Results on mean nearest-neighbour distances for crystals of space group I-42d that contain tellurium

Calculations with LAMMPS at the Stillinger-Weber level have now been completed for 6 crystals of space group I-42d that contain tellurium, and the table gives their mean nearest-neighbour distances. As for the mean atomic mass, it is given by the formula rather than computed.

```
crystal	mean atomic mass (u)	mean nearest-neighbour distance (Å)
HgCdTe2	142	2.80
Cd2TeS	96	2.61
Cd2TeSe	108	2.68
ZnCdTe2	108	2.69
Zn2TeSe	84	2.52
HgZnTe2	130	2.69
```

Where the mean atomic mass is higher, the mean nearest-neighbour distance is usually larger too. Ranked by mean nearest-neighbour distance, HgCdTe2 stands at the top with 2.80 Å and Zn2TeSe at the bottom with 2.52 Å.